Listed below are 6 crystals of space group Amm2 together with their density and maximum zone-centre phonon frequency without LO shift. These quantities were computed at the GFN1-xTB level, and tblite 0.8.0 was used for all calculations.

| crystal | density (g/cm³) | max. phonon at Γ, no LO shift (cm⁻¹) |
|---|---|---|
| Ge4Sn3Pb | 6.088 | 219.3 |
| Al4SbP3 | 3.034 | 415.7 |
| SiGe | 3.624 | 406.8 |
| Ga3InAs4 | 5.319 | 234.8 |
| Al4AsP3 | 2.669 | 384.5 |
| Al4BiP3 | 3.422 | 345.3 |

A tendency for the density to be lower in crystals whose maximum zone-centre phonon frequency without LO shift is higher can be seen in the table. A deviation is observed for Al4SbP3 compared with Al4AsP3. Its maximum zone-centre phonon frequency without LO shift is higher (415.7 cm⁻¹ against 384.5 cm⁻¹), but its density (3.034 g/cm³) is higher than that of Al4AsP3 (2.669 g/cm³). The maximum zone-centre phonon frequency without LO shift ranges from 219.3 cm⁻¹ for Ge4Sn3Pb to 415.7 cm⁻¹ for Al4SbP3. The mean maximum zone-centre phonon frequency without LO shift amounts to 381.8 cm⁻¹ for the 3 crystals that contain phosphorus and to 287.0 cm⁻¹ for the others.